# Formation energy and elastic constant C12 for a set of crystals of three elements

For 16 crystals of three elements I computed formation energy and elastic constant C12 at the MACE-MPA-0 level in MACE. The table gives the values.

```json
[
  {"crystal": "TaNbMo", "structure": "P3m1", "formation energy (eV/atom)": -0.078, "C12 (GPa)": 195.4},
  {"crystal": "ZrCrN2", "structure": "P4/mmm", "formation energy (eV/atom)": -1.010, "C12 (GPa)": 170.7},
  {"crystal": "Ti3Nb2N5", "structure": "R-3m", "formation energy (eV/atom)": -1.473, "C12 (GPa)": 169.9},
  {"crystal": "TiCoCu2", "structure": "P4mm", "formation energy (eV/atom)": -0.130, "C12 (GPa)": 164.9},
  {"crystal": "TiCo2Ni", "structure": "P4/mmm", "formation energy (eV/atom)": -0.360, "C12 (GPa)": 151.7},
  {"crystal": "Hf3W2Si3", "structure": "P6_3/mcm", "formation energy (eV/atom)": -0.607, "C12 (GPa)": 148.0},
  {"crystal": "TiTaC", "structure": "R3m", "formation energy (eV/atom)": -0.617, "C12 (GPa)": 142.8},
  {"crystal": "Nb2CO", "structure": "R-3m", "formation energy (eV/atom)": -1.225, "C12 (GPa)": 138.4},
  {"crystal": "YTlO3", "structure": "R32", "formation energy (eV/atom)": -2.210, "C12 (GPa)": 126.3},
  {"crystal": "Ni3PdSi8", "structure": "P4/mmm", "formation energy (eV/atom)": -0.303, "C12 (GPa)": 117.0},
  {"crystal": "CoNi2Pt", "structure": "P4mm", "formation energy (eV/atom)": -0.019, "C12 (GPa)": 107.8},
  {"crystal": "Al6GaP7", "structure": "R3m", "formation energy (eV/atom)": -0.604, "C12 (GPa)": 64.8},
  {"crystal": "Cd2AsBr", "structure": "R-3m", "formation energy (eV/atom)": -0.357, "C12 (GPa)": 36.6},
  {"crystal": "Zn4CdS5", "structure": "I-4m2", "formation energy (eV/atom)": -0.774, "C12 (GPa)": 28.9},
  {"crystal": "LiInSe2", "structure": "I4_1/amd", "formation energy (eV/atom)": -0.769, "C12 (GPa)": 25.3},
  {"crystal": "Rb4ZrSe4", "structure": "P-43m", "formation energy (eV/atom)": -1.244, "C12 (GPa)": 8.6}
]
```

Within this set, the formation energy does not follow the elastic constant C12 in any recognizable manner.